Overview of minimum direct gaps in crystals that contain sulfur

This table collects 11 crystals that contain sulfur. Their minimum direct gaps were calculated with GPAW at the LDA level. Structure relaxation was done in an earlier step, using r2SCAN+D3(BJ). Mean atomic masses are taken from the formulas and are not part of the calculated output.

```json
[
  {"crystal": "WTeS", "structure": "P6_3mc", "mean atomic mass (u)": 114.50, "minimum direct gap (eV)": 1.49},
  {"crystal": "W4Se5S3", "structure": "Pm", "mean atomic mass (u)": 102.20, "minimum direct gap (eV)": 1.26},
  {"crystal": "ZrHf2Se4S2", "structure": "Cm", "mean atomic mass (u)": 92.02, "minimum direct gap (eV)": 1.18},
  {"crystal": "W2SeS3", "structure": "Pmn2_1", "mean atomic mass (u)": 90.47, "minimum direct gap (eV)": 1.44},
  {"crystal": "W2SeS3", "structure": "Pm", "mean atomic mass (u)": 90.47, "minimum direct gap (eV)": 1.55},
  {"crystal": "HfSnSe2S2", "structure": "P3m1", "mean atomic mass (u)": 86.54, "minimum direct gap (eV)": 1.30},
  {"crystal": "Mo2Se3S", "structure": "P2/m", "mean atomic mass (u)": 76.81, "minimum direct gap (eV)": 1.20},
  {"crystal": "AsS", "structure": "C2/c", "mean atomic mass (u)": 53.49, "minimum direct gap (eV)": 1.64},
  {"crystal": "AlPS4", "structure": "I222", "mean atomic mass (u)": 31.03, "minimum direct gap (eV)": 2.48},
  {"crystal": "SiS2", "structure": "Ibam", "mean atomic mass (u)": 30.74, "minimum direct gap (eV)": 2.90},
  {"crystal": "BeS", "structure": "zinc blende", "mean atomic mass (u)": 20.54, "minimum direct gap (eV)": 5.57}
]
```

There is a general trend in the table for the minimum direct gap to be smaller where the mean atomic mass is higher. The trend does not hold for WTeS and Mo2Se3S. WTeS has a higher mean atomic mass than Mo2Se3S (114.50 u and 76.81 u). Its minimum direct gap of 1.49 eV is still larger than the 1.20 eV of Mo2Se3S. The minimum direct gap spans from 1.18 eV for ZrHf2Se4S2 up to 5.57 eV for BeS.